For 10 crystals of space group P4mm, effective hole mass and band gap were calculated with r2SCAN, using GPAW. The results are collected below. The calculations start from structures that had already been relaxed with PBE. The mean atomic mass needs no calculation, since it follows from each formula.

```json
[
  {"crystal": "LiBiSe2", "hole mass (mₑ)": 0.1, "mean atomic mass (u)": 93.5, "band gap (eV)": 0.5},
  {"crystal": "Mg2ZnCdSe4", "hole mass (mₑ)": 0.4, "mean atomic mass (u)": 67.8, "band gap (eV)": 0.5},
  {"crystal": "Mg2ZnCdO4", "hole mass (mₑ)": 0.7, "mean atomic mass (u)": 36.3, "band gap (eV)": 0.9},
  {"crystal": "Mg2ZnCdS4", "hole mass (mₑ)": 0.5, "mean atomic mass (u)": 44.3, "band gap (eV)": 1.1},
  {"crystal": "TiPbSO2", "hole mass (mₑ)": 0.5, "mean atomic mass (u)": 63.8, "band gap (eV)": 1.3},
  {"crystal": "ZrTiPb2O6", "hole mass (mₑ)": 0.6, "mean atomic mass (u)": 64.9, "band gap (eV)": 2.1},
  {"crystal": "CsTlHBr", "hole mass (mₑ)": 0.8, "mean atomic mass (u)": 104.6, "band gap (eV)": 2.1},
  {"crystal": "BaSrTi2O6", "hole mass (mₑ)": 1.3, "mean atomic mass (u)": 41.7, "band gap (eV)": 2.2},
  {"crystal": "ZrHfPb2O6", "hole mass (mₑ)": 0.6, "mean atomic mass (u)": 78.0, "band gap (eV)": 2.6},
  {"crystal": "ZrSnPb2O6", "hole mass (mₑ)": 1.1, "mean atomic mass (u)": 72.0, "band gap (eV)": 2.7}
]
```

For most crystals, the larger the effective hole mass, the larger the band gap. CsTlHBr and ZrHfPb2O6 go against this. CsTlHBr has the larger effective hole mass (0.8 mₑ against 0.6 mₑ), yet its band gap, 2.1 eV, is smaller than that of ZrHfPb2O6, 2.6 eV.

The tendency likewise fails for Mg2ZnCdO4 and TiPbSO2. With 0.7 mₑ against 0.5 mₑ, Mg2ZnCdO4 has the larger effective hole mass, while its band gap (0.9 eV) is smaller than that of TiPbSO2 (1.3 eV). The 6 crystals that contain oxygen have a mean effective hole mass of 0.8 mₑ, the others one of 0.5 mₑ. Down the group, the effective hole mass decreases steadily: Mg2ZnCdO4 0.7 mₑ, Mg2ZnCdS4 0.5 mₑ, Mg2ZnCdSe4 0.4 mₑ. No crystal in the table exceeds the effective hole mass of BaSrTi2O6, 1.3 mₑ, and none falls below that of LiBiSe2, 0.1 mₑ.